I run PBEsol calculations in GPAW 26.7.0 for 12 crystals that contain copper, and the table shows the resulting volume per atom, formation energy and density. The mean atomic mass is not a calculated result. It follows from the formula alone.

| crystal | volume per atom (Å³) | mean atomic mass (u) | formation energy (eV/atom) | density (g/cm³) |
|---|---|---|---|---|
| TiCu2WO6 (R-3) | 10.359 | 45 | -1.822 | 7.290 |
| LaGa3Cu (I4mm) | 18.771 | 82 | -0.584 | 7.282 |
| Ta2CuAgS6 (Cmmm) | 19.191 | 73 | -0.411 | 6.279 |
| TaCu3Te2Se2 (Cmm2) | 23.633 | 98 | -0.353 | 6.892 |
| InCuTe2 (R-3m) | 23.834 | 108 | -0.128 | 7.552 |
| CuPtTeS (I-4m2) | 17.750 | 105 | -0.042 | 9.783 |
| Fe2Co2Ni7Cu (P-4m2) | 10.640 | 59 | -0.019 | 9.155 |
| CuAgAuSn (F-43m) | 17.106 | 122 | 0.010 | 11.821 |
| Cu2AgSn (Heusler) | 15.301 | 88 | 0.029 | 9.595 |
| Co2CuSn (Heusler) | 12.562 | 75 | 0.035 | 9.918 |
| CuAg3 (Cu3Au type) | 15.463 | 97 | 0.067 | 10.394 |
| CoCuAg2 (P2/m) | 13.966 | 85 | 0.332 | 10.053 |

As a rule, though not a strict one, a crystal with a higher formation energy also has a higher density. Ta2CuAgS6 and TiCu2WO6 go against this: Ta2CuAgS6 has the higher formation energy (-0.411 eV/atom against -1.822 eV/atom), yet its density is lower, 6.279 g/cm³ against 7.290 g/cm³. Ta2CuAgS6 has the lowest density, 6.279 g/cm³, and CuAgAuSn the highest, 11.821 g/cm³. Of the crystals in the table, 3 contain tin. Their mean density is 10.445 g/cm³, against 8.298 g/cm³ for the others.